# Longitudinal speed of sound and density of states near the Fermi level of crystals of two elements

The longitudinal speed of sound and density of states near the Fermi level in this table came from HSE06 calculations run in the unnamed code, one for each of the 8 crystals of two elements.

```
crystal,longitudinal speed of sound (km/s),DOS within 0.2 eV of the Fermi level (states/eV per atom)
Ta3Pt (Pm-3n),4.733,0.914
CoW (Pmma),5.309,0.630
In2Rh (P4/mmm),4.447,0.384
VRh3 (Cu3Au type),6.918,0.384
AuSn (NiAs type),3.132,0.304
ZrSn2 (Cmcm),4.587,0.280
Ta3Ir (Pm-3n),5.042,0.210
NbO2 (I4_1/amd),7.755,0.183
```

The densities of states near the Fermi level and longitudinal speeds of sound in the table did not line up in any clear way. For longitudinal speed of sound, the range ran from 3.132 km/s for AuSn up to 7.755 km/s for NbO2.